**Formation energy and mean nearest-neighbour distance of crystals of three elements, calculated values**

Here are the calculated formation energy and mean nearest-neighbour distance for 6 crystals of three elements, obtained with rVV10 in VASP 6.6.1.

```
crystal          formation energy (eV/atom)  mean nearest-neighbour distance (Å)
V3Se2S4 (P-3m1)                      -0.860                               2.4068
PtSn3S8 (P-3m1)                      -0.476                               2.5754
TiSnTe4 (P3m1)                       -0.310                               2.9174
Bi2TeSe (P3m1)                       -0.265                               3.0892
Mn2PCl (P3m1)                        -0.248                               2.3496
CdSnSe2 (P4mm)                       -0.247                               2.8064
```

CdSnSe2 has the highest formation energy in the table (-0.247 eV/atom). The lowest formation energy belongs to V3Se2S4 (-0.860 eV/atom). Sorting by mean nearest-neighbour distance does not sort the formation energy in any recognizable way.